Computed density and mean nearest-neighbour distance of crystals of space group Cmmm

This table covers 11 crystals of space group Cmmm. Their density and mean nearest-neighbour distance were obtained from calculations with MACE-MPA-0 in MACE. The mean atomic mass is determined by the formula and is independent of the calculations.

```
crystal	density (g/cm³)	mean nearest-neighbour distance (Å)	mean atomic mass (u)
AgRu3	11.7	2.72	102.77
LuWO4	9.0	2.03	70.47
LaCo3Ni2	8.3	2.49	72.18
Mo5B6	8.2	2.05	49.51
Ti2TaCrC4	7.9	2.13	47.09
LaTaO4	7.1	2.06	63.98
NbTeO	6.9	2.32	78.83
SrCa2Pd3O6	6.1	2.16	48.59
Sr4TiRuO8	5.3	2.13	44.81
Ti2AlCu	5.1	2.75	46.57
VCoS4	4.1	2.23	39.69
```

AgRu3 shows the highest density in the table (11.7 g/cm³), while VCoS4 shows the lowest density (4.1 g/cm³). Crystals with a higher mean atomic mass generally have a higher density as well. NbTeO has a higher mean atomic mass than Mo5B6 (78.83 u against 49.51 u), yet its density is lower, at 6.9 g/cm³ against 8.2 g/cm³. The volume per atom of NbTeO is 18.919 Å³, against 9.967 Å³ for Mo5B6. This larger volume explains why NbTeO is the less dense crystal even though its atoms are heavier on average.